The table lists the distance to the site's neighbours, change in volume per atom and density of states near the Fermi level of 16 point defects in crystals that contain platinum, calculated with HSE06 in the unnamed code.

| crystal | crystal structure | defect | mean distance to neighbours (Å) | change in volume (%) | DOS within 0.4 eV of the Fermi level (states/eV per atom) |
|---|---|---|---|---|---|
| V3Pt | Pm-3n | 16.7% Hf | 2.85 | 7.6 | 0.71 |
| PtSi | Pnma | 12.5% Zr | 2.76 | 3.3 | 0.28 |
| AlPt2 | Pnma | Sn-doped, cell of 24 atoms | 2.75 | 2.2 | 0.27 |
| AlPt | P2_13 | 12.5% Mn | 2.74 | 1.9 | 0.17 |
| Al2Pt | antifluorite | Sn-doped, cell of 48 atoms | 2.78 | 1.6 | 0.31 |
| Pt3Sn4 | R-3m | 6.25% Pb | 2.94 | 0.8 | 0.28 |
| Al6Ni3PtRu2 | P4/mmm | Ag-doped, cell of 48 atoms | 2.78 | 0.7 | 0.25 |
| TiPt3 | Cu3Au type | Mn-doped, cell of 32 atoms | 2.78 | 0.2 | 0.31 |
| MnPt3 | Cu3Au type | 11.1% Co | 2.75 | -0.3 | 0.50 |
| AgPt3 | Cu3Au type | 16.7% Ga | 2.80 | -0.4 | 0.43 |
| InPt7 | Fm-3m | Ag-doped, cell of 32 atoms | 2.80 | -0.5 | 0.80 |
| Ti2PdPt9 | P4/mmm | Cu-doped, cell of 24 atoms | 2.71 | -0.7 | 0.50 |
| MgPd2Pt5 | I4/mmm | Ni-doped, cell of 32 atoms | 2.75 | -0.8 | 0.70 |
| PtMo3 | Pm-3n | Ni-doped, cell of 32 atoms | 2.70 | -0.8 | 0.77 |
| PtTe2 | CdI2 type | Fe-doped, cell of 27 atoms | 2.57 | -1.4 | 0.20 |
| Pt2Sn3 | P6_3/mmc | 16.7% Al | 2.95 | -3.7 | 0.24 |

Knowing the density of states near the Fermi level tells us little about the change in volume per atom here. Averaged over the 4 crystals that contain aluminium, the density of states near the Fermi level is 0.25 states/eV per atom. The remaining crystals average 0.48 states/eV per atom.